Computed values of volume per atom and density, crystals of space group I-42m

For 13 crystals of space group I-42m, we calculated the volume per atom and density with PET-OMAD-S, using UPET. The results are collected in the following table. No calculation is involved in the mean atomic mass. It is fixed by the formula.

```
crystal,volume per atom (Å³),mean atomic mass (u),density (g/cm³)
Pt4Te3S,24.16,149.4,10.27
TiSn3O8,11.02,44.3,6.68
CaLi2GeO4,10.74,23.8,3.68
SiSn7,25.47,107.4,7.00
MgZn3Te4,29.29,91.4,5.18
ZrHf3O8,10.92,62.9,9.56
Ga4Sb3As,26.94,89.9,5.54
Si5GeC2,14.78,29.6,3.33
AlIn3Se4,25.52,85.9,5.59
Cu3SbTe4,27.36,102.8,6.24
La2CrO6,16.09,47.3,4.88
Li3SbTe4,31.21,81.6,4.34
NiSi3P4,17.27,33.4,3.21
```

Crystals with a larger volume per atom mostly have a higher mean atomic mass as well. This does not hold for Li3SbTe4 and Pt4Te3S. The volume per atom of Li3SbTe4 is larger (31.21 Å³ against 24.16 Å³), but its mean atomic mass of 81.6 u is lower than the 149.4 u of Pt4Te3S. The volume per atom is largest for Li3SbTe4 (31.21 Å³) and smallest for CaLi2GeO4 (10.74 Å³).